**Computed effective hole mass, density, minimum direct gap and effective electron mass across crystals that contain selenium**

The table below lists the effective hole mass, density, minimum direct gap and effective electron mass of 10 crystals that contain selenium, calculated with LDA in VASP.

| crystal | hole mass (mₑ) | density (g/cm³) | minimum direct gap (eV) | electron mass (mₑ) |
|---|---|---|---|---|
| MgZn3Be2Se6 (P31m) | 0.364 | 4.8 | 2.071 | 0.1 |
| Mg7Te5SeS (Cm) | 0.668 | 3.7 | 2.027 | 0.2 |
| Mg2Cd2SeS3 (Pmm2) | 0.451 | 3.9 | 1.592 | 0.2 |
| SiSeS (P3m1) | 0.513 | 4.0 | 1.362 | 0.3 |
| Al2Cu2Se3S (C2) | 0.366 | 4.7 | 1.210 | 0.1 |
| Zn6TeSe5 (R3) | 0.248 | 5.6 | 1.153 | 0.1 |
| CsHgSbSe3 (Cmc2_1) | 0.444 | 6.4 | 1.011 | 0.2 |
| In2Se3 (P6_1) | 0.529 | 5.6 | 0.870 | 0.1 |
| Zn6Te4SeS (P3) | 0.233 | 5.7 | 0.741 | 0.1 |
| B2SeC (I-42d) | 0.352 | 4.9 | 0.578 | 0.3 |

- As a general tendency, a larger minimum direct gap goes with a lower density in this table.
- Compare CsHgSbSe3 with B2SeC. The minimum direct gap of CsHgSbSe3 is larger (1.011 eV against 0.578 eV), yet its density (6.4 g/cm³) is higher than that of B2SeC (4.9 g/cm³).
- Splitting the table, the 3 crystals that contain magnesium average 4.1 g/cm³ in density, while the remaining ones average 5.3 g/cm³.